8 films that contain oxygen. Columns: electron affinity and minimum direct gap. Values calculated with PBEsol, run in VASP. Input structures: relaxed with PBE.

| crystal | crystal structure | film | electron affinity (eV) | minimum direct gap (eV) |
|---|---|---|---|---|
| TiO2(010) | Pnma | 5.7 Å | 4.50 | 3.369 |
| TiSiO4(100) | Cmmm | 15.7 Å | 6.65 | 0.855 |
| GeO2(0001) | P3_221 | 7.7 Å | 5.76 | 2.551 |
| ZnO(10-10) | wurtzite | 11.4 Å | 5.04 | 0.851 |
| Al2O3(0001) | R-3c | 6.6 Å | 1.99 | 4.920 |
| ZrHfO4(010) | Pmmn | 7.2 Å | 2.46 | 3.608 |
| ZrTiO4(100) | P2_1 | 9.9 Å | 4.75 | 2.579 |
| Mg2ZnO3(001) | Immm | 9.1 Å | 3.13 | 1.303 |

The largest electron affinity belongs to TiSiO4(100) (6.65 eV) and the smallest to Al2O3(0001) (1.99 eV). Where the electron affinity is larger, the minimum direct gap is mostly smaller. Counterexample: electron affinity of ZrTiO4(100) is larger than that of Mg2ZnO3(001) (4.75 eV, 3.13 eV), yet the minimum direct gap of ZrTiO4(100) is larger (2.579 eV, 1.303 eV). 3 crystals contain titanium. Their mean electron affinity is 5.30 eV, against 3.68 eV for the rest.